Calculations with r2SCAN+D4 in VASP 6.6.1 supplied the minimum direct gap and density for the 11 crystals of space group R-3m listed here. No calculation was needed for the mean atomic mass, which is fixed by the composition of each crystal.

```
crystal	mean atomic mass (u)	minimum direct gap (eV)	density (g/cm³)
Bi2Te3	160	0.74	7.54
Bi2Se3	131	0.66	7.45
Bi2S3	103	1.05	6.49
ZnTe	96	1.25	5.68
Sb2S3	68	0.58	4.62
Ca2PI	60	2.22	3.35
GaS	51	2.15	3.88
K4SeS	45	2.65	2.09
Zn2Al3GaO8	29	4.38	5.06
NaHF2	15	8.00	2.26
LiHF2	11	9.39	2.34
```

As a rule, though not without exceptions, the mean atomic mass falls as the minimum direct gap rises. The trend fails for Bi2Te3 against Sb2S3: Bi2Te3 leads in minimum direct gap (0.74 eV against 0.58 eV), but its mean atomic mass is higher (160 u against 68 u).